**The density, density of states near the Fermi level and volume per atom of crystals of space group P6/mmm**

VASP was used to compute the density, density of states near the Fermi level and volume per atom of 13 crystals of space group P6/mmm with PBE. The table collects the results.

```
crystal   density (g/cm³)  DOS within 0.2 eV of the Fermi level (states/eV per atom)  volume per atom (Å³)
LaIr5                16.8                                                      1.323                18.116
BaPd5                 9.4                                                      0.992                19.787
LaFe3Sn2              7.7                                                      0.989                19.498
ZrRu3B2               9.0                                                      0.836                12.726
FeSn                  8.0                                                      0.802                18.035
BaPt5                15.6                                                      0.658                19.735
BaSi2                 4.2                                                      0.630                25.617
LaAg3Si2              7.2                                                      0.483                20.002
WSi2                  9.4                                                      0.435                14.138
LuRh3B2              10.7                                                      0.393                13.088
SrAu5                13.6                                                      0.352                21.897
NaPt3B               13.6                                                      0.306                15.117
NaAu5                13.2                                                      0.209                21.091
```

There is no obvious pattern between the density of states near the Fermi level and the density in these data. The density ranges from 4.2 g/cm³ for BaSi2 up to 16.8 g/cm³ for LaIr5. 3 crystals in the table contain silicon. Their mean density is 6.9 g/cm³. For the rest, it is 11.8 g/cm³.